The table lists the elastic constant C13 and shear modulus of 15 crystals of three elements, calculated at the MACE-MPA-0 level with MACE.

```json
[
  {"crystal": "CuAu3Sn4", "structure": "P-3m1", "C13 (GPa)": 53.21, "shear modulus (GPa)": 16.9},
  {"crystal": "Al3As2P", "structure": "P3m1", "C13 (GPa)": 53.88, "shear modulus (GPa)": 37.2},
  {"crystal": "Ni6Pb2B", "structure": "P-62m", "C13 (GPa)": 78.23, "shear modulus (GPa)": 8.0},
  {"crystal": "Co2NiCu2", "structure": "R3m", "C13 (GPa)": 91.66, "shear modulus (GPa)": 77.6},
  {"crystal": "NbGaP", "structure": "P-62m", "C13 (GPa)": 98.69, "shear modulus (GPa)": 25.0},
  {"crystal": "MnCdO2", "structure": "R-3m", "C13 (GPa)": 99.65, "shear modulus (GPa)": 50.1},
  {"crystal": "Co3Ni4Si4", "structure": "P3m1", "C13 (GPa)": 109.53, "shear modulus (GPa)": 62.2},
  {"crystal": "Pt2NCl", "structure": "P-4m2", "C13 (GPa)": 111.86, "shear modulus (GPa)": 17.5},
  {"crystal": "Ti3Nb2N5", "structure": "I4/mmm", "C13 (GPa)": 120.09, "shear modulus (GPa)": 126.5},
  {"crystal": "HfAlN", "structure": "P31m", "C13 (GPa)": 128.29, "shear modulus (GPa)": 57.9},
  {"crystal": "HfSiO4", "structure": "I4_1/amd", "C13 (GPa)": 141.93, "shear modulus (GPa)": 105.3},
  {"crystal": "Pd6Si2Ge", "structure": "P-6", "C13 (GPa)": 142.41, "shear modulus (GPa)": 49.0},
  {"crystal": "HfTa2C3", "structure": "I4/mmm", "C13 (GPa)": 155.71, "shear modulus (GPa)": 231.0},
  {"crystal": "ErNbO2", "structure": "R-3m", "C13 (GPa)": 211.61, "shear modulus (GPa)": 108.2},
  {"crystal": "W2MoN3", "structure": "R32", "C13 (GPa)": 252.39, "shear modulus (GPa)": 215.5}
]
```

Among the crystals considered, HfTa2C3 has the highest shear modulus (231.0 GPa), while Ni6Pb2B has the lowest (8.0 GPa). A higher elastic constant C13 is, for the most part, accompanied by a higher shear modulus. One departure from the trend concerns Pt2NCl and Co2NiCu2: the elastic constant C13 of Pt2NCl is higher (111.86 GPa versus 91.66 GPa), yet its shear modulus (17.5 GPa) is lower than that of Co2NiCu2 (77.6 GPa). Averaged over the 3 crystals that contain hafnium, the shear modulus is 131.4 GPa. The other crystals average 66.1 GPa.